For 19 crystals that contain silicon, the transverse speed of sound and longitudinal speed of sound below were calculated with MACE-MPA-0 using MACE.

```
crystal         structure  transverse speed of sound (km/s)  longitudinal speed of sound (km/s)
Ni2Pt4Si3            Amm2                               1.7                                4.12
Ba4Si3GeO12            P1                               2.5                                4.51
Si3Se2O4               C2                               3.1                                5.92
ZrHfCo4Si4           Cmmm                               3.6                                6.53
V3CoNi3Si              Pm                               2.5                                5.80
NiPdIr2Si4             Pm                               2.8                                5.30
Pt4SiGe3               Pm                               1.9                                4.11
SiGeS4                I-4                               2.4                                4.09
Ti7PdSi8               Pm                               3.7                                6.89
MgSi2B2              Pnnm                               4.4                                8.44
PtIr3Si2Ge2            Pm                               2.5                                4.80
Ti2NiIrSi2         Pmn2_1                               3.2                                6.02
Si9Sn                 R3m                               3.7                                6.84
ZrMoSi4                P2                               4.4                                7.81
Cu4SiSnTe6             Cm                               1.8                                3.52
Mg2MoSiO7              Cm                               3.8                                6.99
Ti4Ni3PdSi4            Pm                               3.8                                6.80
Pd2Si        antifluorite                               2.3                                4.81
TiSi2SnO8              Pm                               5.2                                8.97
```

Transverse speed of sound and longitudinal speed of sound tend to rise together: a higher transverse speed of sound mostly means a higher longitudinal speed of sound. Ba4Si3GeO12 is an exception: its transverse speed of sound is higher than that of Pd2Si (2.5 km/s against 2.3 km/s), yet its longitudinal speed of sound is lower (4.51 km/s against 4.81 km/s). The transverse speed of sound ranges from 1.7 km/s for Ni2Pt4Si3 to 5.2 km/s for TiSi2SnO8. Mean transverse speed of sound: 2.0 km/s for the 3 crystals that contain platinum, 3.3 km/s for the rest.